## Calculated volume per atom and formation energy of crystals that contain indium

For 11 crystals that contain indium, we collect here the volume per atom and formation energy as calculated with optB88-vdW using SIESTA 5.4.2. The mean atomic mass is not a calculated result but follows directly from the chemical formula.

```
crystal     structure  volume per atom (Å³)  mean atomic mass (u)  formation energy (eV/atom)
Sc2GaInO6          R3                  11.8                    37                      −2.980
In2NiSnO6       P-6m2                  13.0                    50                      −1.448
InCu3O2          Pmma                  16.0                    56                      −0.497
InAu2        P6_3/mmc                  19.9                   170                      −0.083
NaMn2InS4       I-42m                  23.7                    47                      −0.908
Ga3InSeS3        P3m1                  24.6                    62                      −0.715
GaInTeSe2          Cm                  27.3                    94                      −0.394
Ga2In2Se3S       P3m1                  27.6                    80                      −0.601
La6GaIn8Ge       I4/m                  29.0                   118                      −0.591
InSb           P4/mmm                  29.3                   118                       0.087
GaInTeSe          R3m                  31.1                    98                      −0.407
```

At one end of the range sits GaInTeSe, with a volume per atom of 31.1 Å³. At the other end is Sc2GaInO6, with 11.8 Å³. The volume per atom and the mean atomic mass tend to rise together, with a larger volume per atom generally accompanied by a higher mean atomic mass. Still, there are departures from the trend, such as Ga2In2Se3S and InAu2. Here Ga2In2Se3S has the larger volume per atom, at 27.6 Å³ against 19.9 Å³, while its mean atomic mass is lower, at 80 u against 170 u. NaMn2InS4 and InCu3O2 also go against the tendency. With 23.7 Å³, NaMn2InS4 has the larger volume per atom of the two (InCu3O2: 16.0 Å³), but its mean atomic mass of 47 u is lower than the 56 u found for InCu3O2. On average, the volume per atom comes to 13.6 Å³ for the 3 crystals that contain oxygen and to 26.6 Å³ for the others. Not all of these crystals need be possible to make, and calculations of this kind cannot settle the question. Some exist only on paper.